# Calculated work function and density of states near the Fermi level for films that contain gallium

The table below lists the work function and density of states near the Fermi level of 18 films that contain gallium, calculated with PBEsol in VASP.

| crystal | crystal structure | film | work function (eV) | DOS within 0.2 eV of the Fermi level (states/eV per atom) |
|---|---|---|---|---|
| Ca2GaSb(010) | Amm2 | 6.9 Å | 3.35 | 0.47 |
| ZrGa3(100) | I4/mmm | 7.7 Å | 4.24 | 0.67 |
| Zn3Ga2(10-10) | – | 12 Å, Ga at the surface | 3.93 | 0.31 |
| Th4AlGa(101) | – | 9 Å, Ga at the surface | 3.30 | 1.17 |
| Al7Ga2Pt6(10-10) | – | 11 Å, Ga at the surface | 4.84 | 0.32 |
| TaGaAs(001) | C2 | 18.0 Å | 4.21 | 0.51 |
| Ga3Pt2(0001) | P-3m1 | 20.9 Å | 4.44 | 0.21 |
| ScNbGa2(110) | – | 8 Å, Nb at the surface | 3.82 | 0.77 |
| Sr5Al12Ga8(100) | – | 11 Å, Ga at the surface | 3.70 | 0.39 |
| Zr5Al6Ga9(100) | – | 10 Å, Al at the surface | 4.32 | 0.63 |
| LiGaAu(110) | half-Heusler | 14.9 Å | 3.35 | 0.43 |
| ScTaAlGa(110) | Pmm2 | 9.4 Å | 4.37 | 0.78 |
| AlGaPt(110) | – | 8 Å, Ga at the surface | 4.55 | 0.43 |
| TaAlGa2(100) | – | 8 Å, Al at the surface | 4.51 | 0.50 |
| YGaPt2(10-10) | – | 11 Å, Pt at the surface | 3.76 | 0.48 |
| AlGaCu(110) | – | 8 Å, Al at the surface | 4.72 | 0.48 |
| ZnGaNi2(110) | P4/mmm | 6.1 Å | 4.87 | 0.51 |
| Al3Ga2Ir5(110) | – | 11 Å, Ga at the surface | 5.08 | 0.32 |

- Th4AlGa(101) came out with the highest density of states near the Fermi level, 1.17 states/eV per atom, while Ga3Pt2(0001) had the lowest density of states near the Fermi level, 0.21 states/eV per atom.
- In this table, the density of states near the Fermi level and the work function showed no clear relation to each other.
- The 4 crystals that contain platinum had a mean density of states near the Fermi level of 0.36 states/eV per atom, the others one of 0.57 states/eV per atom.